# Crystals of four elements: mean nearest-neighbour distance and density

This table contains calculated mean nearest-neighbour distance and density for 7 crystals of four elements. Method: PET-OMAD-S. Program: UPET 0.3.1. The mean atomic mass is not a calculated result. It follows from the chemical formula.

| crystal | structure | mean atomic mass (u) | mean nearest-neighbour distance (Å) | density (g/cm³) |
|---|---|---|---|---|
| Tl2AgBiCl6 | Fm-3m | 93.83 | 2.8276 | 5.3 |
| CaGaAgSb2 | P3m1 | 92.24 | 2.7925 | 5.9 |
| BaLi2GeS4 | I-42m | 44.01 | 2.4068 | 3.3 |
| Ta2ZnCd3N6 | C2/m | 70.71 | 2.1091 | 9.8 |
| Sr2Hf2SiCl5 | Immm | 73.76 | 2.6589 | 5.2 |
| AlGaIn2Se6 | P-6m2 | 80.02 | 2.5697 | 5.5 |
| Ba2Cu2SbP | P-6m2 | 92.41 | 2.7829 | 6.0 |

Crystals with a larger mean nearest-neighbour distance tend to have a higher mean atomic mass. The tendency does not hold in every case. Compare CaGaAgSb2 and Ba2Cu2SbP: the former has the larger mean nearest-neighbour distance (2.7925 Å against 2.7829 Å), but its mean atomic mass is lower (92.24 u against 92.41 u). Ta2ZnCd3N6 has the smallest mean nearest-neighbour distance in the table, at 2.1091 Å. The largest mean nearest-neighbour distance, 2.8276 Å, is found for Tl2AgBiCl6.